# Table of density, shear modulus and mean nearest-neighbour distance for crystals with the rock-salt structure

This report covers 6 crystals with the rock-salt structure. Their density, shear modulus and mean nearest-neighbour distance were obtained from PBE+D4 calculations carried out with CP2K.

| crystal | density (g/cm³) | shear modulus (GPa) | mean nearest-neighbour distance (Å) |
|---|---|---|---|
| LaSb | 6.35 | 32.11 | 3.24 |
| LaBi | 8.05 | 29.21 | 3.30 |
| LaP | 5.20 | 47.80 | 3.00 |
| LaN | 6.87 | 74.03 | 2.64 |
| LaAs | 6.12 | 43.95 | 3.07 |
| InP | 5.87 | 41.51 | 2.74 |

There is a tendency in the table: a larger mean nearest-neighbour distance mostly comes with a lower shear modulus. An example that breaks the trend is LaP, which has a larger mean nearest-neighbour distance than InP (3.00 Å and 2.74 Å) but a shear modulus that is higher (47.80 GPa and 41.51 GPa). Moving one element down its group gives the series LaN 74.03 GPa, LaP 47.80 GPa, LaAs 43.95 GPa, LaSb 32.11 GPa, LaBi 29.21 GPa, and the shear modulus decreases at every step. In the shear modulus column the two ends are LaN and LaBi: LaN has the highest shear modulus with 74.03 GPa, and LaBi the lowest shear modulus with 29.21 GPa.